Crystals that contain sulfur: calculated minimum optical phonon frequency, minimum direct gap and volume per atom

Using the unnamed code at the r2SCAN level, the minimum optical phonon frequency, minimum direct gap and volume per atom were computed for 14 crystals that contain sulfur, and the table below reports them.

\begin{tabular}{lrrr}
\hline
crystal & min. optical phonon at Γ (cm⁻¹) & minimum direct gap (eV) & volume per atom (Å³) \\
\hline
HgPbS2 (P-4m2) & 14 & 1.2 & 30.60 \\
Cd2TeS (R3m) & 34 & 0.5 & 30.08 \\
CdHg2SeS2 (Cmc2\_1) & 23 & 0.3 & 26.94 \\
ThRbCuS3 (Cmcm) & 45 & 2.3 & 26.41 \\
Mg3TeS2 (P3m1) & 49 & 1.9 & 26.03 \\
ZnCd2S3 (P3m1) & 37 & 1.7 & 23.37 \\
In2S3 (R-3) & 64 & 1.1 & 23.11 \\
In4SeS5 (C2) & 61 & 0.8 & 22.87 \\
CuAg2C3S3N3 (Cm) & 32 & 2.7 & 20.52 \\
ZrS2 (Pca2\_1) & 92 & 1.5 & 20.23 \\
LaSO (Cmce) & 106 & 2.4 & 19.56 \\
Li3PS4 (I-42m) & 104 & 3.3 & 19.54 \\
ZnBeS2 (Pmc2\_1) & 83 & 3.9 & 16.88 \\
TeSO6 (R-3) & 256 & 2.1 & 9.47 \\
\hline
\end{tabular}

The two properties tend to move in opposite directions: where the volume per atom is larger, the minimum direct gap is usually smaller. Not every pair fits the tendency. The volume per atom of ThRbCuS3 (26.41 Å³) is larger than that of In4SeS5 (22.87 Å³), but the minimum direct gap of ThRbCuS3, 2.3 eV, is larger than the 0.8 eV found for In4SeS5. Likewise, CuAg2C3S3N3 has a larger volume per atom than TeSO6 (20.52 Å³ against 9.47 Å³), and still the minimum direct gap of CuAg2C3S3N3 is larger, with 2.7 eV compared with 2.1 eV. Among all entries, ZnBeS2 shows the largest minimum direct gap and CdHg2SeS2 the smallest minimum direct gap, with values of 3.9 eV and 0.3 eV respectively.